Calculated Young's modulus and Fermi velocity for crystals of three elements

Calculations with PBEsol in Quantum ESPRESSO 7.5 gave the Young's modulus and Fermi velocity listed here. The table holds 10 crystals of three elements.

| crystal | Young's modulus (GPa) | mean Fermi velocity (×10⁵ m/s) |
|---|---|---|
| TaMoC2 (P4/mmm) | 534.97 | 7.04 |
| LiAg2Ge (Heusler) | 73.43 | 10.37 |
| TiAl2Pt (P4/mmm) | 166.63 | 3.71 |
| LiIn2Pd (Heusler) | 86.09 | 10.52 |
| YAu2Sn (Heusler) | 52.43 | 10.38 |
| YInPd2 (Heusler) | 94.14 | 6.65 |
| ScInPd2 (Heusler) | 116.15 | 6.47 |
| NiCu2Hg (P4/mmm) | 158.13 | 5.80 |
| TiAlRu2 (Heusler) | 263.33 | 3.37 |
| TaMoN (P3m1) | 277.82 | 5.60 |

TaMoC2 has the highest Young's modulus, at 534.97 GPa. YAu2Sn has the lowest, at 52.43 GPa. There is a tendency here. A higher Young's modulus mostly means a lower Fermi velocity. Compare TaMoC2 with TiAl2Pt. TaMoC2 has the higher Young's modulus: 534.97 GPa against 166.63 GPa. Its Fermi velocity is higher, though: 7.04 ×10⁵ m/s against 3.71 ×10⁵ m/s.